### Crystals of four elements, calculated degree of spin polarisation near the Fermi level, density of states near the Fermi level and net spin moment per atom

Calculations with LDA in Quantum ESPRESSO 7.5 gave the degree of spin polarisation near the Fermi level, density of states near the Fermi level and net spin moment per atom of 19 crystals of four elements, which are listed here. The mean atomic mass is not a calculated result but follows from the formula.

| crystal | structure | mean atomic mass (u) | degree of spin polarisation (%) | DOS within 0.2 eV of the Fermi level (states/eV per atom) | net moment per atom (μB) |
|---|---|---|---|---|---|
| Mn6GaPdN2 | Fm-3m | 53 | 1.46 | 1.09 | 0.178 |
| LiLaVAs2 | Pmmm | 69 | 15.02 | 0.66 | 0.343 |
| CaRu2PbO6 | I-42m | 55 | 19.33 | 0.74 | 0.054 |
| La2TiVO6 | Fm-3m | 47 | 19.49 | 0.45 | 0.103 |
| MnCoAgSn | F-43m | 85 | 33.95 | 0.81 | 1.006 |
| Mn2FeAuO4 | Pmmm | 53 | 43.22 | 0.81 | 1.322 |
| TiCrCN | P4/mmm | 31 | 44.60 | 0.79 | 0.387 |
| Fe2CoNiB4 | Pm | 34 | 56.64 | 0.55 | 0.116 |
| Ca2FeCoO6 | Fm-3m | 29 | 56.79 | 0.37 | 0.524 |
| Fe4CoNiPt2 | R3m | 91 | 67.25 | 0.97 | 1.773 |
| Li2InFeO4 | I-4m2 | 31 | 71.96 | 0.55 | 0.368 |
| HfTiNbO6 | P3m1 | 46 | 76.46 | 0.48 | 0.108 |
| La2ScFeO6 | P4/mmm | 47 | 78.68 | 0.37 | 0.225 |
| TiMnPb2O6 | P4/mmm | 61 | 89.86 | 0.15 | 0.299 |
| Sr2RuSnO6 | I4/m | 49 | 95.05 | 0.51 | 0.200 |
| CsKMoF6 | F-43m | 42 | 100.00 | 0.81 | 0.222 |
| CsKCrF6 | F-43m | 38 | 100.00 | 0.82 | 0.222 |
| MnAuC2O6 | R-3 | 37 | 100.00 | 0.40 | 0.400 |
| HfTiVO6 | P3m1 | 41 | 100.00 | 0.31 | 0.111 |

Fe4CoNiPt2 shows the largest net spin moment per atom, 1.773 μB, while CaRu2PbO6 shows the smallest net spin moment per atom, 0.054 μB. No consistent relation between the density of states near the Fermi level and the net spin moment per atom is apparent here. The 4 crystals that contain cobalt have a mean net spin moment per atom of 0.855 μB, the others one of 0.303 μB.